Computed minimum direct gap and electron affinity of films with (11-20) faces

The table lists 6 films with (11-20) faces with their minimum direct gap and electron affinity, calculated with r2SCAN in the unnamed code. Each crystal structure had been relaxed with PBEsol beforehand.

```
crystal           crystal structure   film  minimum direct gap (eV)  electron affinity (eV)
Al2GaInP4(11-20)                R3m  9.8 Å                      1.6                    4.42
ScP(11-20)                 P6_3/mmc  3.7 Å                      1.3                    4.27
CaCdGeP2(11-20)              P6_3mc  4.0 Å                      0.8                    3.86
MgZn2CdS4(11-20)               P3m1  9.8 Å                      2.8                    3.42
ScAl2InN4(11-20)               P3m1  6.6 Å                      1.9                    3.12
AlBiO3(11-20)                   R3c  5.4 Å                      3.0                    1.87
```

Crystals with a larger electron affinity mostly have a smaller minimum direct gap. For Al2GaInP4(11-20) and CaCdGeP2(11-20), the electron affinity is 4.42 eV and 3.86 eV, and the minimum direct gap is 1.6 eV and 0.8 eV. Here the crystal with the larger electron affinity has the larger minimum direct gap, against the tendency. Of the crystals listed, 3 contain phosphorus. Their mean minimum direct gap is 1.2 eV, compared with 2.6 eV for the others.